## Table of minimum direct gaps for crystals of space group R-3m

The values below are calculated, not measured. They give the minimum direct gaps of 9 crystals of space group R-3m, from HSE06 runs in VASP. The crystal structures were relaxed beforehand with PBEsol. The mean atomic mass needs no calculation. The formula fixes it.

```
crystal     mean atomic mass (u)  minimum direct gap (eV)
Na3LiO2                     18.0                    2.331
B6As                        20.0                    3.577
NaScO2                      25.0                    6.578
Mg3ZnO4                     25.3                    5.178
K4ScTaCl12                  44.9                    2.775
MgCdSe2                     73.7                    1.707
NaInSe2                     73.9                    2.177
Ba2PBr                      96.4                    1.870
NaBiSe2                     97.5                    1.884
```

NaScO2 has the largest minimum direct gap in the table, 6.578 eV. MgCdSe2 has the smallest, 1.707 eV. Crystals with a higher mean atomic mass mostly have a smaller minimum direct gap. There are exceptions. Na3LiO2 and Mg3ZnO4 are a counterexample. With 25.3 u against 18.0 u, Mg3ZnO4 has the higher mean atomic mass. But its minimum direct gap is larger: 5.178 eV, against 2.331 eV for Na3LiO2. Group the crystals that contain oxygen. There are 3 of them, with a mean minimum direct gap of 4.696 eV. The others average 2.332 eV.